This table covers 15 films with (10-10) faces. For each crystal it gives the ionisation energy, minimum direct gap and electron affinity. The values come from calculations with PBE, run in VASP 6.6.1. The geometries come from an earlier relaxation with PBEsol, a separate method.

| crystal | crystal structure | film | ionisation energy (eV) | minimum direct gap (eV) | electron affinity (eV) |
|---|---|---|---|---|---|
| AlIn3N4(10-10) | – | 12 Å, Al at the surface | 5.2 | 0.495 | 4.665 |
| Ge3Sn(10-10) | P-3m1 | 7.2 Å, H-capped | 4.4 | 0.649 | 3.782 |
| SiC(10-10) | P6_3mc | 8.0 Å, H-capped | 5.0 | 2.752 | 2.281 |
| Zn3TeSe2(10-10) | – | 10 Å, Te at the surface | 4.8 | 1.159 | 3.635 |
| CdSe(10-10) | wurtzite | 3.7 Å | 5.5 | 1.752 | 3.780 |
| Mg3ZnO4(10-10) | – | 12 Å, Zn at the surface | 5.7 | 2.627 | 3.569 |
| BaCl2(10-10) | P-62m | 13.9 Å | 6.9 | 4.758 | 2.094 |
| Pb3Te2Se(10-10) | P-3m1 | 15.5 Å | 4.5 | 0.564 | 3.945 |
| Al6SeC3S2(10-10) | P31m | 15.5 Å | 4.7 | 1.512 | 3.172 |
| MgO(10-10) | – | 12 Å, Mg at the surface | 5.3 | 3.139 | 2.156 |
| CdTe(10-10) | P3_121 | 17.0 Å | 4.8 | 0.720 | 4.066 |
| CuCl(10-10) | wurtzite | 12.9 Å | 5.3 | 1.179 | 4.134 |
| GaAs(10-10) | wurtzite | 3.5 Å | 5.2 | 1.864 | 3.523 |
| BaNaP(10-10) | P-62m | 20.4 Å | 2.3 | 0.556 | 1.754 |
| PtTe2(10-10) | CdI2 type | 3.5 Å | 4.6 | 1.253 | 4.192 |

- As a rule, a larger minimum direct gap goes with a higher ionisation energy in this table.
- Compare PtTe2(10-10) with AlIn3N4(10-10). The minimum direct gap is larger for PtTe2(10-10) (1.253 eV against 0.495 eV). The ionisation energy is lower for PtTe2(10-10) (4.6 eV against 5.2 eV). This runs against the tendency.
- The tendency also fails for SiC(10-10) and CuCl(10-10). Here SiC(10-10) has a larger minimum direct gap (2.752 eV versus 1.179 eV). Its ionisation energy, however, is lower (5.0 eV versus 5.3 eV).
- Among these crystals, the ionisation energy is highest for BaCl2(10-10) (6.9 eV). It is lowest for BaNaP(10-10) (2.3 eV).
- In minimum direct gap, Pb3Te2Se(10-10) and BaNaP(10-10) hardly differ (0.564 eV and 0.556 eV). In ionisation energy they differ clearly (4.5 eV and 2.3 eV).